The following 6 films that contain sulfur were calculated with PBEsol+D3(BJ), using VASP 6.6.1. For each crystal the table shows the electron affinity, band gap and ionisation energy. Structural relaxation was done beforehand with r2SCAN.

| crystal | crystal structure | film | electron affinity (eV) | band gap (eV) | ionisation energy (eV) |
|---|---|---|---|---|---|
| La2SO2(10-11) | P-3m1 | 12.4 Å | 2.0 | 2.80 | 4.83 |
| SrAgSF(100) | P4/nmm | 8.1 Å | 3.0 | 0.91 | 3.90 |
| Zn2BeSe2S(11-20) | P3m1 | 5.7 Å | 3.9 | 2.08 | 5.93 |
| Zn2CdSeS2(100) | I-4m2 | 7.9 Å | 4.0 | 1.78 | 5.83 |
| Cu2S(001) | P4_32_12 | 10.4 Å | 3.7 | 0.95 | 4.64 |
| LaSO(110) | Cmce | 10.7 Å | 1.9 | 1.82 | 3.70 |

The ionisation energy and the electron affinity tend to go together in this table: a higher ionisation energy usually comes with a larger electron affinity. Compare La2SO2(10-11) with SrAgSF(100). Although La2SO2(10-11) has the higher ionisation energy (4.83 eV versus 3.90 eV), its electron affinity of 2.0 eV is smaller than the 3.0 eV of SrAgSF(100). Of all the crystals listed, Zn2CdSeS2(100) has the largest electron affinity, at 4.0 eV. The smallest value belongs to LaSO(110), at 1.9 eV.